### Calculated volume per atom and density of states near the Fermi level of crystals of two elements

The table lists 10 crystals of two elements with their volume per atom and density of states near the Fermi level. All values come from PBE+D3(BJ) calculations run in VASP.

| crystal | structure | volume per atom (Å³) | DOS within 0.2 eV of the Fermi level (states/eV per atom) |
|---|---|---|---|
| TiBr2 | CdI2 type | 22.6 | 0.785 |
| NiSe | P4/nmm | 16.7 | 1.056 |
| Li2Au | I4/mcm | 16.7 | 0.292 |
| RhSe2 | P6_3/mmc | 19.5 | 0.737 |
| InCu | CsCl type | 17.0 | 0.392 |
| MoN | WC type | 10.0 | 0.543 |
| Ga2Te3 | R-3m | 25.8 | 0.345 |
| MoAs2 | I4/mmm | 15.7 | 0.677 |
| LuH2 | fluorite | 10.2 | 0.192 |
| BiP | WC type | 24.1 | 0.470 |

Sorting by volume per atom does not sort the density of states near the Fermi level. The two look unrelated in this set of crystals. Ga2Te3 has the largest volume per atom here, 25.8 Å³. MoN has the smallest, 10.0 Å³. Take NiSe and InCu. The volume per atom barely differs, 16.7 Å³ versus 17.0 Å³. The density of states near the Fermi level does differ, 1.056 states/eV per atom versus 0.392 states/eV per atom.